Table of maximum atomic spin moment and gap between filled and empty levels for point defects in crystals that contain oxygen

The table lists the maximum atomic spin moment and gap between filled and empty levels of 10 point defects in crystals that contain oxygen, calculated with r2SCAN+D3(BJ) in GPAW 26.7.0. All calculations use structures relaxed earlier with PBEsol.

| crystal | crystal structure | defect | max. spin moment of an atom (μB) | gap between filled and empty levels (eV) |
|---|---|---|---|---|
| Al3InO6 | R3 | Cd-doped, cell of 40 atoms | 0.085 | 0.00 |
| CsCuO2 | Cmcm | 25% Zn | 0.162 | 0.63 |
| Li2O | antifluorite | Zn-doped, cell of 24 atoms | 0.206 | 0.00 |
| LiAlO2 | R-3m | Pb-doped, −0.75% biaxial strain in the (0001) plane, cell of 28 atoms | 0.264 | 0.45 |
| Al2O3 | R-3 | 25% Ge | 0.291 | 0.00 |
| GeO2 | P3_221 | 16.7% N | 0.332 | 1.74 |
| Ga2O3 | C2/m | 25% Hg | 0.344 | 0.00 |
| Sn3PbO8 | Cmmm | Sn vacancy (site 1 of 2), cell of 23 atoms | 0.434 | 0.02 |
| BaO2 | I4/mmm | 25% F | 0.511 | 0.92 |
| SiO2 | P6_322 | O interstitial, cell of 37 atoms | 1.128 | 0.00 |

In this table, the maximum atomic spin moment does not follow the gap between filled and empty levels in any clear way.